**Overview of the calculated density and volume per atom of crystals of two elements**

The table lists the calculated density and volume per atom of 16 crystals of two elements. All values were obtained with r2SCAN in the unnamed code.

| crystal | structure | density (g/cm³) | volume per atom (Å³) |
|---|---|---|---|
| SiO2 | Pn-3m | 3.71 | 9.0 |
| WC2 | I4/mmm | 12.52 | 9.2 |
| WC | rock salt | 15.63 | 10.4 |
| TiAl | WC type | 3.76 | 16.5 |
| Si7C | Pm | 2.50 | 17.3 |
| BeTe | rock salt | 5.86 | 19.4 |
| Ca2C | antifluorite | 2.50 | 20.4 |
| TlF | Pbcm | 8.46 | 21.9 |
| Si3Sn | P-4m2 | 3.60 | 23.4 |
| MoSb2 | P-6m2 | 7.67 | 24.5 |
| CaSe | rock salt | 3.78 | 26.1 |
| SnSe | P4mm | 6.02 | 27.3 |
| In3Sb | Cu3Au type | 7.06 | 27.4 |
| HgSb | WC type | 9.41 | 28.4 |
| TlBr2 | R-3m | 6.12 | 32.9 |
| Tl2I | antifluorite | 6.54 | 45.3 |

The largest volume per atom in the table is found for Tl2I, at 45.3 Å³, and the smallest for SiO2, at 9.0 Å³. A systematic dependence of the volume per atom on the density cannot be identified from these data. The density in g/cm³ is calculated as 1.6605 times the ratio of the mean atomic mass, in u, to the volume per atom, in Å³. A similar density does not imply a similar volume per atom, as the comparison of SiO2 (3.71 g/cm³, 9.0 Å³) with CaSe (3.78 g/cm³, 26.1 Å³) shows. Averaged over the 3 crystals that contain thallium, the volume per atom is 33.4 Å³. For the other crystals, the average is 19.9 Å³.